Point defects in crystals that contain sulfur: gap between filled and empty levels and defect formation energy

Below are the gap between filled and empty levels and defect formation energy for 7 point defects in crystals that contain sulfur, calculated with LDA as implemented in the unnamed plane-wave code.

```json
[
  {"crystal": "Cd7Te2S5", "crystal structure": "R3m", "defect": "Cd vacancy (site 2 of 7), cell of 41 atoms", "gap between filled and empty levels (eV)": 0.000, "defect formation energy (eV)": 2.9},
  {"crystal": "GeSnSeS3", "crystal structure": "C2/m", "defect": "Cu interstitial, cell of 25 atoms", "gap between filled and empty levels (eV)": 0.000, "defect formation energy (eV)": -0.6},
  {"crystal": "Hg8Te2Se3S3", "crystal structure": "P3m1", "defect": "Hg vacancy (site 8 of 8), cell of 47 atoms", "gap between filled and empty levels (eV)": 0.000, "defect formation energy (eV)": 1.7},
  {"crystal": "In4SeS5", "crystal structure": "C2", "defect": "Se-on-S antisite (site 3 of 3), cell of 40 atoms", "gap between filled and empty levels (eV)": 0.176, "defect formation energy (eV)": 0.4},
  {"crystal": "TiSnS4", "crystal structure": "I-4", "defect": "Ti vacancy, cell of 29 atoms", "gap between filled and empty levels (eV)": 0.931, "defect formation energy (eV)": 4.1},
  {"crystal": "SnPbSeS", "crystal structure": "–", "defect": "Sn-on-Pb antisite, sheet, cell of 36 atoms", "gap between filled and empty levels (eV)": 1.084, "defect formation energy (eV)": 0.1},
  {"crystal": "MgCdS2", "crystal structure": "P3m1", "defect": "S interstitial, cell of 37 atoms", "gap between filled and empty levels (eV)": 1.536, "defect formation energy (eV)": 1.2}
]
```

Sorting by gap between filled and empty levels tells little about the defect formation energy here, as the two do not appear to be related. The defects are neutral, and their energies refer to atoms exchanged with the pure elements.